This table holds the density, mean nearest-neighbour distance and Fermi velocity of 10 crystals of three elements. The numbers come from vdW-DF-cx calculations run in VASP.

```
crystal  structure  density (g/cm³)  mean nearest-neighbour distance (Å)  mean Fermi velocity (×10⁵ m/s)
CoPtO2        R-3m           11.659                                1.919                            5.38
TiTaN2        Imm2           10.478                                2.176                            2.51
InAuN2        R-3m           11.225                                2.322                            5.03
CrCo2Si    Heusler            7.575                                2.415                            1.79
Hf2InC         R3m           11.608                                2.468                            6.17
AlGaNi2     P4/mmm            7.488                                2.489                            7.01
In2PN        P-3m1            6.838                                2.491                            6.91
Pd2BiAs      P-6m2           10.398                                2.687                            8.19
Zn2AgAu    Heusler           11.785                                2.711                           14.27
ScZn2Au    Heusler            9.732                                2.744                            6.56
```

The Fermi velocity spans from 1.79 ×10⁵ m/s for CrCo2Si to 14.27 ×10⁵ m/s for Zn2AgAu. As a rule, a larger mean nearest-neighbour distance comes with a higher Fermi velocity. There may be exceptions. Take CrCo2Si and CoPtO2. The mean nearest-neighbour distance of CrCo2Si is larger (2.415 Å vs. 1.919 Å), but its Fermi velocity is lower (1.79 ×10⁵ m/s vs. 5.38 ×10⁵ m/s). This goes against the trend.